## Volume per atom and density of crystals that contain indium

The volume per atom and density in the following table were computed in tblite with GFN1-xTB, for 13 crystals that contain indium.

```
crystal            volume per atom (Å³)  density (g/cm³)
Al3GaInAs5 (Imm2)                  22.9             4.64
Ga5InAs6 (P31m)                    24.1             5.24
Al2InP3 (R3)                       23.1             3.14
Ga2In2As3P (R3m)                   24.7             5.25
In4As3P (P-4m2)                    27.7             5.36
In3As2P (C2)                       27.5             5.28
In4SbAs2P (I-4)                    29.1             5.44
In2AsP (R3m)                       27.2             5.11
Y2Ga9InN12 (P1)                    12.7             5.91
InB3As2N2 (R3m)                    12.1             5.58
AlInAsP (Cm)                       23.6             4.35
Ga2In5P7 (R3m)                     25.2             4.38
Ga5In2P7 (R3m)                     23.3             4.05
```

I don't see a clear connection between the density and the volume per atom in these results. In g/cm³, the density is 1.6605 times the mean atomic mass in u, divided by the volume per atom in Å³. The lowest density belongs to Al2InP3, at 3.14 g/cm³. The highest belongs to Y2Ga9InN12, at 5.91 g/cm³. If you separate the 3 crystals that contain aluminium from the others, the mean density comes to 4.04 g/cm³ for them and 5.16 g/cm³ for the rest.